This table lists the mean nearest-neighbour distance, longitudinal speed of sound, bulk modulus and shear modulus of 9 crystals of 5 elements, calculated with PET-MAD-S 1.6 in UPET.

| crystal | mean nearest-neighbour distance (Å) | longitudinal speed of sound (km/s) | bulk modulus (GPa) | shear modulus (GPa) |
|---|---|---|---|---|
| In6Sb2As2PN (Cm) | 2.496 | 3.9 | 56.97 | 24 |
| CdCu2SnSe2S2 (Pc) | 2.377 | 4.2 | 62.64 | 22 |
| Ga2In2SbAsP2 (P1) | 2.464 | 4.5 | 59.99 | 32 |
| MgZn2CdSe2S2 (Cmm2) | 2.424 | 4.6 | 60.06 | 24 |
| Al2GaInSbAs3 (P1) | 2.507 | 4.7 | 60.10 | 33 |
| Al2Ga4SbAs3P2 (Cm) | 2.423 | 5.2 | 67.51 | 41 |
| Si6Ge4SnPbC4 (Pm) | 2.071 | 5.8 | 101.73 | 55 |
| NaLi2Sc3N3Cl3 (Cm) | 2.291 | 6.5 | 68.85 | 43 |
| MgZn3Si2Sn2N8 (C2) | 1.870 | 7.2 | 165.90 | 90 |

Of the crystals listed, Al2GaInSbAs3 has the largest mean nearest-neighbour distance (2.507 Å) and MgZn3Si2Sn2N8 the smallest (1.870 Å). A larger mean nearest-neighbour distance goes, for most of the crystals, with a lower bulk modulus. Al2GaInSbAs3 and Ga2In2SbAsP2 run against the tendency: with a mean nearest-neighbour distance of 2.507 Å against 2.464 Å, Al2GaInSbAs3 has the larger mean nearest-neighbour distance, whereas its bulk modulus, 60.10 GPa against 59.99 GPa, is higher.